Set out below are the minimum direct gap, ionisation energy and electron affinity of 10 films that contain silicon. Every value was calculated with the unnamed code, using r2SCAN+D3(BJ)-ATM.

| crystal | crystal structure | film | minimum direct gap (eV) | ionisation energy (eV) | electron affinity (eV) |
|---|---|---|---|---|---|
| ThSiO4(110) | I4_1/amd | 10.1 Å | 4.74 | 7.3 | 2.5 |
| ZrSiO4(001) | – | 13 Å, O at the surface | 4.67 | 7.7 | 3.2 |
| SiGe4Sn(11-20) | P3m1 | 6.2 Å, H-capped | 1.72 | 4.8 | 3.2 |
| SiGeN2O(001) | P2_1 | 14.4 Å | 3.50 | 6.7 | 3.4 |
| HfSiO4(110) | I4_1/amd | 4.7 Å | 4.57 | 8.2 | 3.6 |
| Al2SiGeO7(010) | Cm | 11.8 Å | 3.80 | 7.4 | 3.7 |
| Si2GeSnC2(11-20) | P3m1 | 3.5 Å | 1.15 | 4.9 | 4.1 |
| Zr5Si5Se4O16(001) | – | 13 Å, Se at the surface | 1.01 | 5.0 | 4.3 |
| Zr5Si5S4O16(001) | – | 13 Å, S at the surface | 1.98 | 6.2 | 4.5 |
| SiGeO4(010) | P2_1/c | 8.7 Å | 3.85 | 8.9 | 5.0 |

The extremes of ionisation energy are found in SiGeO4(010) (8.9 eV) and SiGe4Sn(11-20) (4.8 eV). Taken as a whole, the table shows the minimum direct gap increasing with the ionisation energy, albeit not in every case. The tendency does not hold for SiGeO4(010) and ThSiO4(110). Although the ionisation energy of SiGeO4(010) is higher (8.9 eV as against 7.3 eV), its minimum direct gap of 3.85 eV is smaller than the 4.74 eV of ThSiO4(110).